For 6 crystals of space group R-3 that contain fluorine, unnamed-code calculations at the r2SCAN level give the mean nearest-neighbour distance, maximum atomic spin moment and lattice parameter c shown below.

| crystal | mean nearest-neighbour distance (Å) | max. spin moment of an atom (μB) | c (Å) |
|---|---|---|---|
| CdMoF6 | 1.99 | 1.28 | 14.9914 |
| MnFeF6 | 1.91 | 4.11 | 13.3233 |
| TiMnF6 | 1.90 | 4.39 | 13.8161 |
| CoPtF6 | 1.96 | 2.69 | 13.6584 |
| CrCdF6 | 1.88 | 1.73 | 14.0804 |
| MoBiF6 | 2.08 | 1.99 | 15.4706 |

The lattice parameter c is mostly smaller where the maximum atomic spin moment is larger. TiMnF6 and MnFeF6 break the pattern. The maximum atomic spin moment of TiMnF6 is larger (4.39 μB against 4.11 μB), but its lattice parameter c is larger (13.8161 Å against 13.3233 Å). The maximum atomic spin moment is largest for TiMnF6, at 4.39 μB, and smallest for CdMoF6, at 1.28 μB.